Here we list volume per atom and density for 11 crystals that contain zirconium. The calculations used LDA and were run in SIESTA. Note on mean atomic mass: it is derived from the formula alone.

```
crystal	structure	volume per atom (Å³)	density (g/cm³)	mean atomic mass (u)
ZrH2	I4/mmm	8.8	5.9	31.1
ZrTa2Nb2MoN6	P-6	11.2	10.1	68.2
ZrCo2	cubic Laves	12.7	9.1	69.7
Zr3TiN2	Amm2	14.6	6.6	58.3
Zr2InC	P6_3/mmc	17.6	7.3	77.3
ZrPtSe2S2	C2/m	20.1	7.0	84.7
ZrTiSe4	P-4m2	21.9	5.8	75.8
CaMg14Zr	P-6m2	22.4	2.2	29.5
ZrTiTe2Se2	P2/m	24.8	6.2	92.0
ZrHfTe2Se2	C2/m	25.6	7.4	113.8
ZrTeSe	C2/m	25.8	6.4	99.3
```

ZrTeSe has the largest volume per atom in the table, 25.8 Å³. ZrH2 has the smallest volume per atom, 8.8 Å³. Sorting by volume per atom roughly sorts by mean atomic mass too. Crystals with a larger volume per atom mostly have a higher mean atomic mass. Compare CaMg14Zr and ZrCo2. CaMg14Zr has the larger volume per atom, 22.4 Å³ against 12.7 Å³. But its mean atomic mass is lower, 29.5 u against 69.7 u.

The calculations cannot tell whether each crystal can be made. Some of them are known only from calculations.